**Crystals that contain tin: band gaps**

The following table covers 12 crystals that contain tin. Their band gaps are not measured values but results of revTPSS calculations that I carried out with VASP 6.6.1. The crystal structures were relaxed beforehand with a different method, r2SCAN. The mean atomic mass in the table is not a result of the calculations but follows from the chemical formula.

<table>
<tr><th>crystal</th><th>structure</th><th>band gap (eV)</th><th>mean atomic mass (u)</th></tr>
<tr><td>ZrHfSiSnO8</td><td>Pmm2</td><td>3.68</td><td>45</td></tr>
<tr><td>SnO2</td><td>rutile</td><td>1.16</td><td>50</td></tr>
<tr><td>HfSn3O8</td><td>C2/m</td><td>2.13</td><td>55</td></tr>
<tr><td>HfSnO4</td><td>I4_1md</td><td>2.47</td><td>60</td></tr>
<tr><td>Ti2SnPb3O9</td><td>Pm</td><td>2.26</td><td>65</td></tr>
<tr><td>Cs2SnCl6</td><td>Fm-3m</td><td>3.00</td><td>66</td></tr>
<tr><td>ZrSnPb2O6</td><td>P4/mmm</td><td>2.45</td><td>72</td></tr>
<tr><td>Zn2SiSnAs4</td><td>I-4</td><td>0.70</td><td>72</td></tr>
<tr><td>Ni3Cu3Sn2</td><td>R3m</td><td>0.00</td><td>76</td></tr>
<tr><td>CaCu2Sn2</td><td>P4/nmm</td><td>0.00</td><td>81</td></tr>
<tr><td>CdSnTeSe</td><td>Ima2</td><td>0.21</td><td>109</td></tr>
<tr><td>CuAu2Sn</td><td>Heusler</td><td>0.00</td><td>144</td></tr>
</table>

Crystals with a larger band gap mostly have a lower mean atomic mass. The tendency does not hold for Cs2SnCl6 and SnO2. The band gap is 3.00 eV for Cs2SnCl6 and 1.16 eV for SnO2, so it is larger for Cs2SnCl6, whereas the mean atomic mass of Cs2SnCl6 (66 u) is higher than that of SnO2 (50 u). The 3 crystals that contain copper have a mean band gap of 0.00 eV, and the others one of 2.01 eV.

Not all of these crystals are necessarily possible to make, and calculations of this kind do not settle the question. Some exist only on paper.